**A table of films with (11-20) faces with surface energy and mean nearest-neighbour distance**

This table lists 12 films with (11-20) faces. For each one it gives the surface energy and mean nearest-neighbour distance. All values were calculated with PBE in Quantum ESPRESSO.

| crystal | crystal structure | film | surface energy (J/m²) | mean nearest-neighbour distance (Å) |
|---|---|---|---|---|
| RhRu(11-20) | R-3m | 8.1 Å | 2.66 | 2.5707 |
| ZrTiN2(11-20) | R-3m | 7.8 Å | 2.56 | 2.0723 |
| ZrTi3N4(11-20) | R-3m | 7.7 Å | 2.55 | 2.0473 |
| CuPt(11-20) | R-3m | 8.2 Å | 1.93 | 2.6126 |
| TaAl(11-20) | R-3m | 4.4 Å | 1.84 | 2.7465 |
| NbSiC2(11-20) | P6_3mc | 6.4 Å | 1.67 | 1.8918 |
| TiAs(11-20) | P6_3/mmc | 5.5 Å | 1.38 | 2.4680 |
| LaY(11-20) | R3m | 7.4 Å | 0.90 | 3.5043 |
| Al2Ga3As3P2(11-20) | R3m | 6.0 Å | 0.71 | 2.4154 |
| SiGe2Pb3(11-20) | P3m1 | 9.0 Å | 0.52 | 2.7489 |
| ZnCd2SeS2(11-20) | P3m1 | 8.3 Å | 0.32 | 2.4329 |
| Hg2PBr(11-20) | R3m | 4.3 Å | 0.01 | 2.4826 |

In this set of crystals, the mean nearest-neighbour distance and the surface energy don't show a clear connection. Compare TaAl(11-20) and SiGe2Pb3(11-20). The mean nearest-neighbour distance is almost the same, 2.7465 Å and 2.7489 Å. The surface energy isn't: 1.84 J/m² against 0.52 J/m².